Calculated elastic constant C11 and longitudinal speed of sound for crystals of four elements

This entry covers 13 crystals of four elements. Their elastic constant C11 and longitudinal speed of sound come from PET-MAD-S 1.6 calculations run in UPET.

| crystal | C11 (GPa) | longitudinal speed of sound (km/s) |
|---|---|---|
| GaIn2Sb2N (P3m1) | 82.00 | 3.801 |
| Cd2SnPb2S5 (R3m) | 90.28 | 3.833 |
| MgZrInRu (P4mm) | 161.71 | 4.480 |
| K2TaBiO6 (P4/mmm) | 363.37 | 6.481 |
| AlGa2BiAs2 (I-4m2) | 108.51 | 4.323 |
| LiCuBrCl (P3m1) | 54.01 | 3.756 |
| NaAgIBr (R3m) | 40.41 | 2.815 |
| MgCd4Te3Se2 (I-4m2) | 63.01 | 3.360 |
| TlAgGeF6 (F-43m) | 74.39 | 3.400 |
| GaAgTeSe (P3m1) | 63.57 | 3.260 |
| Hf3TiAl2C2 (P3m1) | 294.08 | 5.703 |
| HfWMoC2 (R3m) | 405.81 | 5.721 |
| Cu2WSnO6 (R-3) | 337.58 | 6.225 |

The highest longitudinal speed of sound belongs to K2TaBiO6, and the lowest to NaAgIBr. Crystals with a higher elastic constant C11 mostly have a higher longitudinal speed of sound as well.

It does not hold for GaAgTeSe and LiCuBrCl. Here the crystal with the higher elastic constant C11, GaAgTeSe (63.57 GPa against 54.01 GPa), is also the one whose longitudinal speed of sound is lower (3.260 km/s against 3.756 km/s). For the 3 crystals that contain silver, the mean longitudinal speed of sound is 3.158 km/s, while the other crystals average 4.768 km/s.